This table holds calculated elastic constant C44, mean nearest-neighbour distance and shear modulus for 7 crystals that contain zinc. The method was PBE, run in VASP.

| crystal | structure | C44 (GPa) | mean nearest-neighbour distance (Å) | shear modulus (GPa) |
|---|---|---|---|---|
| Zn2SnO4 | spinel | 72 | 2.041 | 46.72 |
| ZnGeN2 | R3m | 67 | 1.892 | 74.31 |
| Zn5TeSe2S2 | I-4m2 | 37 | 2.453 | 27.71 |
| ZnIn2Se4 | I-4 | 22 | 2.543 | 16.82 |
| ZnCdO2 | P3m1 | 21 | 2.064 | 25.99 |
| CdZnS2 | P3m1 | 19 | 2.412 | 22.52 |
| Mg3Zn2CdSe6 | P3m1 | 15 | 2.547 | 18.17 |

The largest mean nearest-neighbour distance belongs to Mg3Zn2CdSe6, with 2.547 Å. The smallest mean nearest-neighbour distance belongs to ZnGeN2, with 1.892 Å. On the whole, a crystal with a larger mean nearest-neighbour distance has a lower shear modulus. This is a tendency, not a law. Compare Zn5TeSe2S2 and ZnCdO2. Zn5TeSe2S2 has the larger mean nearest-neighbour distance, 2.453 Å against 2.064 Å. But its shear modulus, 27.71 GPa, is higher than the 25.99 GPa of ZnCdO2.